Here we have 9 sheets that contain gallium, and for each of them the layer spacing, mean nearest-neighbour distance and effective electron mass as calculated with rev-vdW-DF2. The calculations were run in VASP.

```json
[
  {"crystal": "Ga4TeSeS2", "form": "2 layers", "layer spacing (Å)": 8.024, "mean nearest-neighbour distance (Å)": 2.447, "electron mass (mₑ)": 0.18},
  {"crystal": "Ga3In3Te2Se4", "form": "2 layers", "layer spacing (Å)": 8.487, "mean nearest-neighbour distance (Å)": 2.589, "electron mass (mₑ)": 0.13},
  {"crystal": "GaInS2", "form": "2 layers", "layer spacing (Å)": 7.966, "mean nearest-neighbour distance (Å)": 2.450, "electron mass (mₑ)": 0.21},
  {"crystal": "Ga3InSe4", "form": "2 layers", "layer spacing (Å)": 8.158, "mean nearest-neighbour distance (Å)": 2.500, "electron mass (mₑ)": 0.14},
  {"crystal": "Ga4Se3S", "form": "2 layers", "layer spacing (Å)": 7.951, "mean nearest-neighbour distance (Å)": 2.430, "electron mass (mₑ)": 0.16},
  {"crystal": "GaSe", "form": "4 layers", "layer spacing (Å)": 8.052, "mean nearest-neighbour distance (Å)": 2.469, "electron mass (mₑ)": 0.12},
  {"crystal": "GaInS3", "form": "2 layers", "layer spacing (Å)": 9.595, "mean nearest-neighbour distance (Å)": 2.349, "electron mass (mₑ)": 0.23},
  {"crystal": "GaInSe2", "form": "2 layers", "layer spacing (Å)": 8.199, "mean nearest-neighbour distance (Å)": 2.581, "electron mass (mₑ)": 0.14},
  {"crystal": "Ga2TeSe", "form": "3 layers", "layer spacing (Å)": 8.234, "mean nearest-neighbour distance (Å)": 2.523, "electron mass (mₑ)": 0.13}
]
```

The largest effective electron mass in the table belongs to GaInS3, at 0.23 mₑ, and the smallest to GaSe, at 0.12 mₑ. The effective electron mass and the mean nearest-neighbour distance tend to run against each other. Where the effective electron mass is larger, the mean nearest-neighbour distance is mostly smaller. The tendency does not always hold. For GaInSe2 the effective electron mass is 0.14 mₑ, for GaSe it is 0.12 mₑ. The mean nearest-neighbour distance of GaInSe2 is 2.581 Å, which is larger than the 2.469 Å of GaSe. A second exception concerns GaInS2 and Ga4Se3S. GaInS2 has the larger effective electron mass, 0.21 mₑ against 0.16 mₑ, yet its mean nearest-neighbour distance is larger than that of Ga4Se3S, 2.450 Å against 2.430 Å. Averaged over the 4 crystals that contain sulfur, the effective electron mass comes to 0.20 mₑ. For the remaining crystals the mean is 0.13 mₑ.